Crystals that contain cadmium: mean nearest-neighbour distance and band gap

Using VASP and the r2SCAN+D4 method, we computed the mean nearest-neighbour distance and band gap for 17 crystals that contain cadmium, and the table gathers them in one place. The mean atomic mass in the table is not a result of the calculations. It follows directly from the chemical formula.

```
crystal,structure,mean nearest-neighbour distance (Å),band gap (eV),mean atomic mass (u)
CdHg4Te5,I-4m2,2.83,0.00,155.28
CdHgI2Br2,Pmm2,2.71,1.86,121.10
CdTe,rock salt,3.03,0.00,120.00
MgCdHg2Te3S,Pm,2.66,0.45,119.09
Cd6Te5Se,P31m,2.76,1.12,115.95
CaCdI4,P2/m,3.04,2.78,110.01
ZnCdTe2,P-4m2,2.70,1.39,108.25
Cd2TeSe,R3m,2.70,0.65,107.85
MgCd2Te3,P3m1,2.81,1.62,105.32
Zn2Cd2Te3Se,R3m,2.62,1.03,102.17
ZnCdI2Br2,Pmm2,2.60,2.47,98.57
MgCd2Te2Se,Cm,2.67,1.57,97.22
Cd3TeSeS,Imm2,2.64,0.98,95.98
CdSe,NiAs type,2.85,0.57,95.69
Cd4Se3S,P-43m,2.59,1.14,89.83
ZnCdSe2,P3m1,2.50,1.25,83.93
CdS,zinc blende,2.54,1.56,72.23
```

The band gap does not appear to follow the mean atomic mass in any clear way for this set of crystals.